The table below lists the electron affinity and minimum direct gap of 20 films with (11-20) faces, all calculated with HSE06 in VASP 6.6.1. We did not relax the structures with the same method: that step had already been done with PBEsol.

```
crystal,crystal structure,film,electron affinity (eV),minimum direct gap (eV)
AlN(11-20),wurtzite,9.3 Å,2.456,4.239
ZrSiC2(11-20),R3m,8.2 Å,2.617,1.500
Cd2SeS(11-20),P3m1,6.3 Å,3.661,2.865
In20As3P15N2(11-20),–,"10 Å, N at the surface",4.001,1.474
GeSnTeS(11-20),R3m,8.3 Å,3.864,1.177
Al2AsP(11-20),P3m1,5.9 Å,4.269,2.111
ScAlN2(11-20),P3m1,6.7 Å,1.818,3.264
SiGe3(11-20),P3m1,"11.9 Å, H-capped",3.245,1.796
BaNiO3(11-20),P6_3mc,5.6 Å,3.054,3.095
NaBiS2(11-20),R-3m,8.1 Å,2.693,2.700
MgCdSe2(11-20),R3m,8.5 Å,3.681,2.947
AlAs(11-20),wurtzite,10.0 Å,3.695,2.418
Al3GaSb4(11-20),R3m,10.9 Å,4.129,1.526
Ge2SnS3(11-20),P3m1,3.8 Å,3.590,2.003
ScInS2(11-20),–,"7 Å, S at the surface",3.806,1.681
Zn7Al7As2P5S7(11-20),–,"13 Å, As at the surface",3.793,2.799
HgSe(11-20),wurtzite,8.7 Å,4.477,1.467
Ga2InCuO4(11-20),P-6m2,4.5 Å,4.037,1.268
Na3I2Br(11-20),P-6m2,8.6 Å,2.251,4.649
BiAs(11-20),R3m,16.7 Å,4.428,0.691
```

In most of the table, the minimum direct gap falls as the electron affinity rises, so that a larger electron affinity tends to come with a smaller minimum direct gap. Zn7Al7As2P5S7(11-20) and ZrSiC2(11-20) go against the tendency. Although the electron affinity of Zn7Al7As2P5S7(11-20) is larger (3.793 eV versus 2.617 eV), its minimum direct gap is larger than that of ZrSiC2(11-20) (2.799 eV versus 1.500 eV). Likewise, Al2AsP(11-20) has a larger electron affinity than GeSnTeS(11-20) (4.269 eV and 3.864 eV), while its minimum direct gap is larger: 2.111 eV for Al2AsP(11-20) and 1.177 eV for GeSnTeS(11-20). Although GeSnTeS(11-20) and Zn7Al7As2P5S7(11-20) are nearly equal in electron affinity, at 3.864 eV and 3.793 eV, they differ clearly in minimum direct gap, at 1.177 eV and 2.799 eV.